FLEUR calculations with PBE gave the surface energy and band gap of the 7 films that contain strontium set out in the table.

```
crystal         crystal structure    film  surface energy (J/m²)  band gap (eV)
SrF2(311)                fluorite  10.6 Å                   0.80           5.39
SrSnSe2(11-20)               R-3m   4.4 Å                   0.27           2.07
BaSrH4(101)                P4/mmm  14.1 Å                   0.26           1.32
SrMg2N2(11-20)              P-3m1   7.3 Å                   1.28           0.67
SrCa(110)                  P4/mmm  14.4 Å                   0.40           0.00
SrPd2As2(100)              I4/mmm   8.9 Å                   0.71           0.00
SrCdSi3(100)                 I4mm   9.3 Å                   0.50           0.00
```

No obvious pattern links the band gap of these crystals to their surface energy.